**On the longitudinal speed of sound and mean nearest-neighbour distance of crystals that contain zinc**

Calculations with PET-OMAD-S in UPET yield the longitudinal speed of sound and mean nearest-neighbour distance of 17 crystals that contain zinc, which the table collects. Only the mean atomic mass comes from the formula. It is not an outcome of the calculations.

<table>
<tr><th>crystal</th><th>structure</th><th>mean atomic mass (u)</th><th>longitudinal speed of sound (km/s)</th><th>mean nearest-neighbour distance (Å)</th></tr>
<tr><td>Mg3ZnSi4N8</td><td>P1</td><td>23</td><td>9.418</td><td>1.8242</td></tr>
<tr><td>MgZn3Si4N8</td><td>P1</td><td>28</td><td>8.766</td><td>1.8181</td></tr>
<tr><td>ZnCdC2O6</td><td>R-3</td><td>30</td><td>5.981</td><td>1.4728</td></tr>
<tr><td>Na6ZnGe2</td><td>C2/m</td><td>39</td><td>3.459</td><td>2.8187</td></tr>
<tr><td>Zn2Si2AsP3</td><td>C2</td><td>44</td><td>6.306</td><td>2.2895</td></tr>
<tr><td>CaZn2P2</td><td>P-3m1</td><td>47</td><td>5.603</td><td>2.5043</td></tr>
<tr><td>Zn3CdO4</td><td>Cm</td><td>47</td><td>5.283</td><td>1.9925</td></tr>
<tr><td>Mg4ZnSb</td><td>R-3m</td><td>47</td><td>4.682</td><td>2.7494</td></tr>
<tr><td>Zn2GaAgS4</td><td>Pmn2_1</td><td>55</td><td>4.921</td><td>2.3138</td></tr>
<tr><td>Zn2BeCu3</td><td>P-3m1</td><td>55</td><td>4.712</td><td>2.4188</td></tr>
<tr><td>Zn2SeS</td><td>P-4m2</td><td>60</td><td>4.772</td><td>2.3587</td></tr>
<tr><td>MgZn3Hg2S6</td><td>Cm</td><td>68</td><td>4.240</td><td>2.3750</td></tr>
<tr><td>ZnHgSiSe2S2</td><td>P-4</td><td>74</td><td>3.495</td><td>2.2896</td></tr>
<tr><td>Zn3Cd3Se5S</td><td>P3m1</td><td>80</td><td>3.935</td><td>2.4729</td></tr>
<tr><td>Zn8Te4Se3S</td><td>I-4m2</td><td>81</td><td>4.066</td><td>2.4691</td></tr>
<tr><td>ZnSnAs2</td><td>Amm2</td><td>83</td><td>4.066</td><td>2.4941</td></tr>
<tr><td>La2ZnAgSb4</td><td>P-4m2</td><td>117</td><td>3.571</td><td>3.0135</td></tr>
</table>

The highest longitudinal speed of sound in the table belongs to Mg3ZnSi4N8, the lowest longitudinal speed of sound to Na6ZnGe2. As a tendency, the mean atomic mass is lower in those crystals whose longitudinal speed of sound is higher. The tendency does not hold for Zn2SeS and Na6ZnGe2. Although Zn2SeS has a higher longitudinal speed of sound (4.772 km/s, compared with 3.459 km/s), its mean atomic mass is higher: 60 u against 39 u.